Calculated quantities: density of states near the Fermi level and change in volume per atom. Set: 12 point defects in crystals that contain tin. Method: PBE. Program: unnamed code.

```
crystal,crystal structure,defect,DOS within 0.4 eV of the Fermi level (states/eV per atom),change in volume (%)
Mn2HgSn,Pmmm,"Zn-doped, cell of 32 atoms",0.680,-1.52
Si2GeSnC2,P3m1,"Ga-doped, cell of 54 atoms",0.126,-0.03
Si3Sn,C2/m,"Bi-doped, cell of 32 atoms",0.228,0.73
CuAuSn8,C222,"Li-doped, cell of 40 atoms",0.417,0.27
Ni2CuSn,Amm2,"Pb-doped, cell of 32 atoms",0.622,0.86
SnGeSiC,Pm,16.7% B,0.094,1.06
Sr4Sn2BiSbP4,I4mm,"Ba-doped, cell of 24 atoms",0.319,1.45
SiSn,Pmma,"Sb-doped, cell of 32 atoms",0.166,0.31
Cu2AuSn3,Cm,16.7% Pb,0.377,1.69
Si3Ge3Sn2C2,Cm,"N-doped, cell of 30 atoms",0.159,0.29
MnCu2SnS4,I-42m,25% Br,0.286,11.28
Si3Ge4Sn2C,Imm2,"Al-doped, cell of 30 atoms",0.170,0.46
```

Of all entries, MnCu2SnS4 with 25% Br has the largest change in volume per atom, 11.28 %, and Zn-doped Mn2HgSn the smallest, −1.52 %. Sorting the entries by change in volume per atom does not produce any recognizable order in density of states near the Fermi level. The 4 crystals that contain copper have a mean change in volume per atom of 3.52 %. The others have a mean of 0.34 %.